For 9 films that contain gold, I ran PBE+D3(BJ) calculations in CP2K 2026.2 and collected the density of states near the Fermi level and work function in the table below. The crystal structures were relaxed with PBEsol beforehand, and these calculations use those geometries.

\begin{tabular}{lrrrr}
\hline
crystal & crystal structure & film & DOS within 0.2 eV of the Fermi level (states/eV per atom) & work function (eV) \\
\hline
AgAu(010) & Pmmn & 12.1 Å & 0.320 & 4.6 \\
MgAu(110) & CsCl type & 4.6 Å & 0.556 & 3.9 \\
Cu2AgAuSn2(100) & I4mm & 4.1 Å & 0.433 & 4.3 \\
LiGaAu(110) & half-Heusler & 19.1 Å & 0.388 & 3.4 \\
In2AuSb2(001) & P2/c & 5.7 Å & 0.444 & 4.0 \\
CuAuSn2(010) & Imm2 & 10.5 Å & 0.447 & 4.5 \\
Mg2CdAu(110) & Heusler & 9.4 Å & 0.310 & 4.1 \\
In4Au(001) & Ccce & 9.6 Å & 0.369 & 3.8 \\
CuAu5Sn6(10-10) & P-3m1 & 3.7 Å & 0.604 & 4.4 \\
\hline
\end{tabular}

There is no clear trend between the work function and the density of states near the Fermi level here. AgAu(010) has the largest work function in the table at 4.6 eV, and LiGaAu(110) the smallest work function at 3.4 eV. Of these crystals, 3 contain tin. Their mean work function is 4.4 eV, while the others have a mean of 4.0 eV.